Table of distance to the site's neighbours, maximum atomic spin moment, change in volume per atom and gap between filled and empty levels for point defects in crystals that contain hafnium

Below are calculated distance to the site's neighbours, maximum atomic spin moment, change in volume per atom and gap between filled and empty levels for 11 point defects in crystals that contain hafnium. The values come from PBE calculations run in Quantum ESPRESSO 7.5.

```
crystal   crystal structure                      defect  mean distance to neighbours (Å)  max. spin moment of an atom (μB)  change in volume (%)  gap between filled and empty levels (eV)
La2Hf2O7              Fd-3m   N-doped, cell of 44 atoms                           2.3572                              0.58                 0.277                                     0.000
HfVO4                Pmn2_1  Bi-doped, cell of 24 atoms                           2.3227                              0.73                 7.922                                     0.130
ZrHfO4                P-4m2                     12.5% F                           2.2858                              0.15                 1.645                                     0.229
Li2HfWO6                 R3  Pd-doped, cell of 40 atoms                           2.2353                              0.68                 2.323                                     0.000
HfTi3O8                P2/m                     12.5% F                           2.1665                              0.32                 2.682                                     0.000
HfSn3O8                P2/m                     12.5% N                           2.1403                              0.71                 1.949                                     0.712
HfGeO4               I4_1/a   V-doped, cell of 24 atoms                           2.1292                              0.88                -2.847                                     0.526
HfO2                 P2_1/c   H-doped, cell of 24 atoms                           2.1213                              0.12                -0.509                                     0.058
HfTiO4                 Pmma                     12.5% N                           2.1082                              0.63                 1.096                                     0.000
Zr3HfO8                Amm2                     6.25% N                           2.0911                              0.52                 0.716                                     0.318
SrHfO3               I4/mcm   V-doped, cell of 40 atoms                           1.9873                              0.79                -1.949                                     0.000
```

The gap between filled and empty levels does not follow the maximum atomic spin moment in any clear way.